Using the unnamed code with r2SCAN, we computed density of states near the Fermi level and distance to the site's neighbours for 10 potassium-doped crystals. The values follow.

\begin{tabular}{lrrrr}
\hline
crystal & crystal structure & defect & DOS within 0.4 eV of the Fermi level (states/eV per atom) & mean distance to neighbours (Å) \\
\hline
BaGa6Ir & P4/mmm & K-doped, cell of 32 atoms & 0.38 & 3.4483 \\
BaSi2 & P6/mmm & K-doped, cell of 36 atoms & 0.52 & 3.5179 \\
Th3Na & Cu3Au type & K-doped, cell of 32 atoms & 1.37 & 3.6248 \\
Ba6NO3F2 & C2/m & K-doped, cell of 36 atoms & 0.16 & 2.8977 \\
CsAgF3 & I4/mcm & K-doped, cell of 30 atoms & 0.25 & 3.0575 \\
La5Pb3 & P6\_3/mcm & K-doped, cell of 32 atoms & 0.79 & 3.5601 \\
Ba3P & P6\_3/mcm & K-doped, cell of 24 atoms & 0.99 & 3.3604 \\
BaPd2As2 & I4/mmm & K-doped, cell of 25 atoms & 0.48 & 3.5146 \\
Ba3Al3Ga2 & P6\_3/mmc & K-doped, cell of 32 atoms & 0.43 & 3.5682 \\
Ba2AlOsO6 & Fm-3m & K-doped, cell of 30 atoms & 0.20 & 2.7875 \\
\hline
\end{tabular}

The distance to the site's neighbours spans from 2.7875 Å for K-doped Ba2AlOsO6 to 3.6248 Å for K-doped Th3Na. Where the density of states near the Fermi level is higher, the distance to the site's neighbours is usually larger too. One case against the tendency is K-doped Ba3P versus K-doped Ba3Al3Ga2: density of states near the Fermi level 0.99 states/eV per atom against 0.43 states/eV per atom, but distance to the site's neighbours 3.3604 Å against 3.5682 Å, so the distance to the site's neighbours of K-doped Ba3P is smaller.